This table gives band gap, ionisation energy and electron affinity for 11 films that contain oxygen. None of these values are measured. They come from rev-vdW-DF2 calculations carried out in VASP 6.6.1. Structural relaxation was done beforehand with PBEsol.

| crystal | crystal structure | film | band gap (eV) | ionisation energy (eV) | electron affinity (eV) |
|---|---|---|---|---|---|
| TiO2(100) | P2_1/c | 14.1 Å | 2.240 | 7.8 | 5.584 |
| Al2O3(0001) | R-3c | 8.7 Å | 4.705 | 6.9 | 2.226 |
| Ga2O3(0001) | R-3c | 6.7 Å | 3.109 | 7.5 | 4.348 |
| LiSiNO(100) | Pca2_1 | 5.2 Å | 3.389 | 6.1 | 2.663 |
| MgPbO3(11-20) | R3c | 10.8 Å | 0.854 | 7.2 | 6.320 |
| SrCaPdO3(001) | – | 13 Å, Ca at the surface | 0.491 | 3.9 | 3.401 |
| CsCuO(100) | Cmcm | 11.8 Å | 0.545 | 2.5 | 1.912 |
| WPbO4(001) | I4_1/a | 14.9 Å | 3.025 | 7.3 | 4.260 |
| HfO2(100) | P4_2/nmc | 8.9 Å | 3.092 | 5.4 | 2.282 |
| Ba2LaSbO6(010) | C2/m | 9.1 Å | 1.660 | 5.3 | 3.593 |
| HfTiO4(010) | P2_12_12 | 7.6 Å | 2.564 | 6.7 | 4.164 |

Looking at the electron affinity column, the largest value is 6.320 eV for MgPbO3(11-20) and the smallest is 1.912 eV for CsCuO(100). The ionisation energy and the electron affinity tend to go together in this table: a higher ionisation energy usually comes with a larger electron affinity. Al2O3(0001) and Ba2LaSbO6(010) go against this trend. Al2O3(0001) has the higher ionisation energy of the two (6.9 eV against 5.3 eV), yet its electron affinity (2.226 eV) is smaller than that of Ba2LaSbO6(010) (3.593 eV). Another exception is found for Ga2O3(0001) and MgPbO3(11-20). With 7.5 eV, Ga2O3(0001) has a higher ionisation energy than MgPbO3(11-20) with 7.2 eV, while the electron affinity of Ga2O3(0001) (4.348 eV) is smaller than that of MgPbO3(11-20) (6.320 eV). With ionisation energies of 7.2 eV and 7.3 eV, MgPbO3(11-20) and WPbO4(001) are hardly different in this respect. Their electron affinities, 6.320 eV and 4.260 eV, are clearly apart.